Films with (110) faces that contain chlorine: calculated surface energy and band gap

We calculated the surface energy and band gap of 6 films with (110) faces that contain chlorine with PBE, using FLEUR MaX-R8.1, and the results are collected in the table.

```
crystal       crystal structure    film  surface energy (J/m²)  band gap (eV)
AgCl(110)             rock salt  11.9 Å                   0.26           1.08
Rb2BrCl(110)             P4/mmm  11.6 Å                   0.15           3.91
KCl(110)              CsCl type   8.1 Å                   0.19           4.19
NaCl(110)             rock salt   8.1 Å                   0.31           4.33
Na2ClF(110)              P4/mmm  13.3 Å                   0.03           4.99
LiCl(110)             rock salt  14.6 Å                   0.30           5.23
```

No crystal in the table exceeds LiCl(110) in band gap, which reaches 5.23 eV there, and none falls below AgCl(110), at 1.08 eV. We see no systematic link between the band gap and the surface energy among these crystals.